## Lattice parameter b and volume per atom of crystals of space group Pm that contain germanium

The lattice parameter b and volume per atom shown here for 7 crystals of space group Pm that contain germanium are calculated values. SIESTA was used, with vdW-DF-cx as the method. No calculation is needed for the mean atomic mass, which is given by the formula.

```
crystal,mean atomic mass (u),b (Å),volume per atom (Å³)
Ti3VSi2Ge2,49.5,3.67,15.0
TiNi3Si3Ge,47.6,3.01,13.4
Ge4Se3S,69.9,3.87,22.5
InAg9AuGe,112.9,4.12,17.5
Ni2IrSi2Ge,73.1,3.40,12.9
CoNi2Si2Ge,50.9,3.22,11.9
GeSn,95.7,4.38,29.6
```

In general, the lattice parameter b is larger where the volume per atom is larger. An exception is found for TiNi3Si3Ge and Ni2IrSi2Ge: the volume per atom of TiNi3Si3Ge is larger (13.4 Å³ against 12.9 Å³), yet its lattice parameter b is smaller (3.01 Å against 3.40 Å).